We calculated the mean nearest-neighbour distance and surface energy of 15 films that contain niobium with SevenNet-0 in SevenNet. The table collects the results.

<table>
<tr><th>crystal</th><th>crystal structure</th><th>film</th><th>mean nearest-neighbour distance (Å)</th><th>surface energy (J/m²)</th></tr>
<tr><td>TaNbAl6(010)</td><td>C2/m</td><td>5.7 Å</td><td>2.708</td><td>1.510</td></tr>
<tr><td>NaNbO3(11-20)</td><td>R3c</td><td>11.0 Å</td><td>1.993</td><td>0.755</td></tr>
<tr><td>NbMo(100)</td><td>Cmmm</td><td>8.0 Å</td><td>2.713</td><td>2.757</td></tr>
<tr><td>NbBO4(110)</td><td>I4_1/amd</td><td>6.7 Å</td><td>1.586</td><td>1.228</td></tr>
<tr><td>TaNb(010)</td><td>Cmme</td><td>7.0 Å</td><td>2.818</td><td>2.430</td></tr>
<tr><td>Ba2LaNbO6(010)</td><td>C2/m</td><td>9.2 Å</td><td>2.190</td><td>0.968</td></tr>
<tr><td>YNbO4(001)</td><td>P2/c</td><td>10.6 Å</td><td>1.970</td><td>0.838</td></tr>
<tr><td>TiNbO4(010)</td><td>Cmmm</td><td>13.5 Å</td><td>1.961</td><td>0.532</td></tr>
<tr><td>TaNb3V2C6(100)</td><td>C2/m</td><td>13.8 Å</td><td>2.118</td><td>2.636</td></tr>
<tr><td>Nb2O5(100)</td><td>C2/m</td><td>12.9 Å</td><td>1.884</td><td>0.626</td></tr>
<tr><td>LiNbO3(11-20)</td><td>R3c</td><td>7.8 Å</td><td>1.898</td><td>0.947</td></tr>
<tr><td>TiNbN2(11-20)</td><td>P-6m2</td><td>4.4 Å</td><td>2.029</td><td>2.403</td></tr>
<tr><td>TiNb(100)</td><td>Cmmm</td><td>9.8 Å</td><td>2.760</td><td>2.190</td></tr>
<tr><td>HfNb2O6(001)</td><td>P4_2/mnm</td><td>9.0 Å</td><td>1.976</td><td>0.977</td></tr>
<tr><td>TaNb3N4(100)</td><td>Imm2</td><td>5.9 Å</td><td>2.105</td><td>1.622</td></tr>
</table>

In the table, the largest mean nearest-neighbour distance belongs to TaNb(010) (2.818 Å) and the smallest mean nearest-neighbour distance to NbBO4(110) (1.586 Å). In general, the surface energy is higher for crystals whose mean nearest-neighbour distance is larger. One exception is NaNbO3(11-20), whose mean nearest-neighbour distance (1.993 Å) is larger than that of NbBO4(110) (1.586 Å) while its surface energy (0.755 J/m²) is lower than that of NbBO4(110) (1.228 J/m²). The mean nearest-neighbour distance of NaNbO3(11-20) (1.993 Å) is close to that of TiNbN2(11-20) (2.029 Å), whereas their surface energy differs clearly, at 0.755 J/m² and 2.403 J/m².